### Calculated values of densities of states near the Fermi level for a set of crystals that contain selenium

This table collects 10 crystals that contain selenium. Their densities of states near the Fermi level were calculated with CP2K at the PBE level. The geometries going into these calculations come from a prior relaxation with PBE+D3(BJ). The mean atomic mass is not a calculated result. It follows directly from the formula.

| crystal | structure | DOS within 0.2 eV of the Fermi level (states/eV per atom) | mean atomic mass (u) |
|---|---|---|---|
| NbMoSeS3 | P3m1 | 0.45 | 60.67 |
| ZrSe3 | P2_1/m | 0.11 | 82.03 |
| Hf2Te3Se | P3m1 | 0.26 | 136.46 |
| VTeSe | P-6m2 | 0.54 | 85.84 |
| TaReTeSe3 | P3m1 | 0.86 | 121.95 |
| Zr2TeSeS2 | P3m1 | 0.24 | 75.52 |
| ReSnSeS3 | P3m1 | 0.50 | 80.01 |
| ReMoSe3S | P3m1 | 0.58 | 91.86 |
| VMoSeS3 | P3m1 | 0.31 | 53.67 |
| TiReSeS3 | P3m1 | 0.64 | 68.20 |

At the upper end of the density of states near the Fermi level range is TaReTeSe3, with 0.86 states/eV per atom. At the lower end is ZrSe3, with 0.11 states/eV per atom. Knowing the mean atomic mass of a crystal here tells you little about its density of states near the Fermi level. The mean density of states near the Fermi level is 0.65 states/eV per atom for the 4 crystals that contain rhenium and 0.32 states/eV per atom for all the others.